Crystals of space group P3m1 that contain carbon compared by density, lattice parameter a and elastic constant C13

For 13 crystals of space group P3m1 that contain carbon we calculated the density, lattice parameter a and elastic constant C13 with PBE, running VASP, and the results are summarised below.

| crystal | density (g/cm³) | a (Å) | C13 (GPa) |
|---|---|---|---|
| TiMoC | 6.82 | 3.01 | 113 |
| HfWC | 14.65 | 3.12 | 134 |
| NbSiC2 | 4.86 | 3.22 | 125 |
| Si3SnC4 | 4.38 | 3.22 | 55 |
| Si7GeC8 | 3.54 | 3.11 | 49 |
| Si5SnC6 | 4.01 | 3.18 | 53 |
| Nb2CO | 6.43 | 3.24 | 149 |
| MoSi3C4 | 4.26 | 3.11 | 80 |
| Si5C | 2.48 | 3.61 | 54 |
| VAlC2 | 3.71 | 3.38 | 90 |
| TiSi3C4 | 3.35 | 3.14 | 76 |
| Si2PbC3 | 6.38 | 3.30 | 57 |
| CaBe2CS | 2.62 | 3.43 | 40 |

The highest elastic constant C13 belongs to Nb2CO (149 GPa), the lowest elastic constant C13 to CaBe2CS (40 GPa). The elastic constant C13 generally follows the density: where one is higher, the other is usually higher.

The tendency does not hold for Si3SnC4 against VAlC2: the density is higher for Si3SnC4 (4.38 g/cm³ against 3.71 g/cm³), whereas its elastic constant C13 is lower (55 GPa against 90 GPa). Averaged over the 8 crystals that contain silicon, the elastic constant C13 is 69 GPa. For the others it is 105 GPa. For Nb2CO and Si2PbC3 the density is almost equal (6.43 g/cm³, 6.38 g/cm³), whereas the elastic constant C13 is 149 GPa for one and 57 GPa for the other.